## Calculated volume per atom and minimum direct gap of crystals that contain tellurium

The following table gives calculated values for the volume per atom and minimum direct gap of 13 crystals that contain tellurium. All values come from rev-vdW-DF2 calculations performed in VASP.

```
crystal      structure  volume per atom (Å³)  minimum direct gap (eV)
Bi2Te2O         P4/nmm                 28.43                      0.7
GeBiSb3Te7        P3m1                 32.05                      0.2
NbReW2Te8         Pmm2                 25.62                      0.7
Sn8Te2Se5S          Pm                 28.46                      0.7
PbBi2Sb2Te7       P3m1                 33.77                      0.2
WTeSe             P3m1                 22.99                      0.4
Bi2Te3            R-3m                 34.80                      0.3
TeH2O3              P1                 10.92                      3.5
SnPbTeSe           R3m                 30.79                      0.2
Ga4TeSe2S           Cm                 24.15                      0.8
MgSnTeS            R3m                 25.51                      0.8
Mo4TeSe5S2        P3m1                 20.35                      0.4
W2Te3Se           Imm2                 24.36                      0.9
```

The extremes of the volume per atom in this set are Bi2Te3, at 34.80 Å³, and TeH2O3, at 10.92 Å³, the former being the largest and the latter the smallest. As a rule, those crystals whose minimum direct gap is larger have a volume per atom that is smaller. An exception is MgSnTeS compared with Mo4TeSe5S2. Its minimum direct gap is larger: 0.8 eV versus 0.4 eV. Its volume per atom is larger: 25.51 Å³ versus 20.35 Å³. A mean volume per atom of 32.26 Å³ is found for the 4 entries that contain bismuth, against 23.68 Å³ for the rest of the table.